Listed below are 8 crystals of the Cu3Au type with their density, formation energy and lattice parameter a, all calculated with MACE-MPA-0 using MACE 0.3.16.

<table>
<tr><th>crystal</th><th>density (g/cm³)</th><th>formation energy (eV/atom)</th><th>a (Å)</th></tr>
<tr><td>ScNi3</td><td>7.2</td><td>-0.4034</td><td>3.71</td></tr>
<tr><td>La3Ga</td><td>6.7</td><td>-0.2722</td><td>4.93</td></tr>
<tr><td>NaSn3</td><td>5.9</td><td>-0.1136</td><td>4.74</td></tr>
<tr><td>Co3Pd</td><td>9.7</td><td>0.0732</td><td>3.65</td></tr>
<tr><td>YZr3</td><td>6.0</td><td>0.1197</td><td>4.64</td></tr>
<tr><td>Cr3Ge</td><td>7.7</td><td>0.1444</td><td>3.67</td></tr>
<tr><td>Co3Ag</td><td>9.4</td><td>0.3766</td><td>3.70</td></tr>
<tr><td>NbW3</td><td>15.4</td><td>0.4418</td><td>4.11</td></tr>
</table>

The values of density span from 15.4 g/cm³ for NbW3 down to 5.9 g/cm³ for NaSn3. The lattice parameter a tends to fall as the density rises across the table. The tendency does not hold for NbW3 and Cr3Ge. Although NbW3 has a higher density, 15.4 g/cm³ against 7.7 g/cm³, its lattice parameter a of 4.11 Å is larger than the 3.67 Å of Cr3Ge.